## Crystals that contain tin: effective hole mass and phonon-limited electron mobility at 300 K

Using VASP at the r2SCAN level, the effective hole mass and phonon-limited electron mobility at 300 K were obtained for 12 crystals that contain tin. They are listed below. Mobilities combine HSE06 bands (VASP) with GGA electron–phonon couplings (Quantum ESPRESSO).

| crystal | hole mass (mₑ) | electron mobility at 300 K (cm²/(V s)) |
|---|---|---|
| MgSnPbS3 (P3m1) | 0.2 | 78.98 |
| HfPdSn (half-Heusler) | 0.5 | 224.15 |
| SnS (Pnma) | 0.6 | 207.14 |
| MgCdSnS3 (P3m1) | 0.6 | 133.32 |
| BaSrSn (half-Heusler) | 0.6 | 25.68 |
| TaIrSn (half-Heusler) | 0.7 | 384.98 |
| SnS2 (I-42d) | 0.7 | 86.40 |
| HfSnO3 (R3m) | 0.9 | 98.55 |
| TiSnS4 (I-4) | 0.9 | 42.54 |
| HfSnS4 (I-4) | 1.2 | 45.43 |
| SnO2 (rutile) | 1.4 | 375.59 |
| HfSnO4 (Cmmm) | 1.7 | 186.99 |

Across this table, the effective hole mass gives no clear guide to the phonon-limited electron mobility at 300 K. Crystals that contain sulfur (6 of them) have an average phonon-limited electron mobility at 300 K of 98.97 cm²/(V s), and the others one of 215.99 cm²/(V s).